# Calculated elastic constant C11, elastic constant C12 and shear modulus of crystals that contain potassium

We calculated the elastic constant C11, elastic constant C12 and shear modulus of 14 crystals that contain potassium with PBE in the unnamed code, and the table summarizes the results.

```json
[
  {"crystal": "K2TaVO6", "structure": "P4/mmm", "C11 (GPa)": 372, "C12 (GPa)": 79, "shear modulus (GPa)": 120},
  {"crystal": "K2TaBiO6", "structure": "P4/mmm", "C11 (GPa)": 302, "C12 (GPa)": 37, "shear modulus (GPa)": 91},
  {"crystal": "KYHf2O6", "structure": "Fm-3m", "C11 (GPa)": 348, "C12 (GPa)": 74, "shear modulus (GPa)": 90},
  {"crystal": "KLaHf2O6", "structure": "P4/mmm", "C11 (GPa)": 307, "C12 (GPa)": 68, "shear modulus (GPa)": 90},
  {"crystal": "KLaSn2O6", "structure": "P4/mmm", "C11 (GPa)": 263, "C12 (GPa)": 71, "shear modulus (GPa)": 83},
  {"crystal": "KBiO2", "structure": "R-3m", "C11 (GPa)": 135, "C12 (GPa)": 45, "shear modulus (GPa)": 37},
  {"crystal": "RbKSn2O3", "structure": "R-3m", "C11 (GPa)": 72, "C12 (GPa)": 20, "shear modulus (GPa)": 19},
  {"crystal": "KBa4Sb3O", "structure": "I4/mcm", "C11 (GPa)": 48, "C12 (GPa)": 11, "shear modulus (GPa)": 16},
  {"crystal": "K2NiO2", "structure": "I4/mmm", "C11 (GPa)": 40, "C12 (GPa)": 16, "shear modulus (GPa)": 15},
  {"crystal": "K2CaIN", "structure": "P4/mmm", "C11 (GPa)": 31, "C12 (GPa)": 4, "shear modulus (GPa)": 14},
  {"crystal": "K4ZnSbAs", "structure": "R3m", "C11 (GPa)": 25, "C12 (GPa)": 8, "shear modulus (GPa)": 6},
  {"crystal": "K2WCl6", "structure": "Fm-3m", "C11 (GPa)": 18, "C12 (GPa)": 10, "shear modulus (GPa)": 6},
  {"crystal": "K4ZnBiAs", "structure": "R3m", "C11 (GPa)": 23, "C12 (GPa)": 8, "shear modulus (GPa)": 6},
  {"crystal": "CsKPtBr3Cl3", "structure": "R3m", "C11 (GPa)": 15, "C12 (GPa)": 5, "shear modulus (GPa)": 5}
]
```

The elastic constant C11 and the elastic constant C12 tend to go together in this table: a higher elastic constant C11 usually comes with a higher elastic constant C12. The trend does not hold for K2CaIN and K2WCl6. The elastic constant C11 is 31 GPa for K2CaIN and 18 GPa for K2WCl6, while the elastic constant C12 is 4 GPa and 10 GPa respectively, so the elastic constant C12 of K2CaIN is lower. Looking at the elastic constant C12 column, the largest value is 79 GPa for K2TaVO6 and the smallest is 4 GPa for K2CaIN. Compare K2TaBiO6 and KLaHf2O6. Their elastic constants C11 are almost equal, 302 GPa and 307 GPa, while the elastic constant C12 is 37 GPa for K2TaBiO6 and 68 GPa for KLaHf2O6.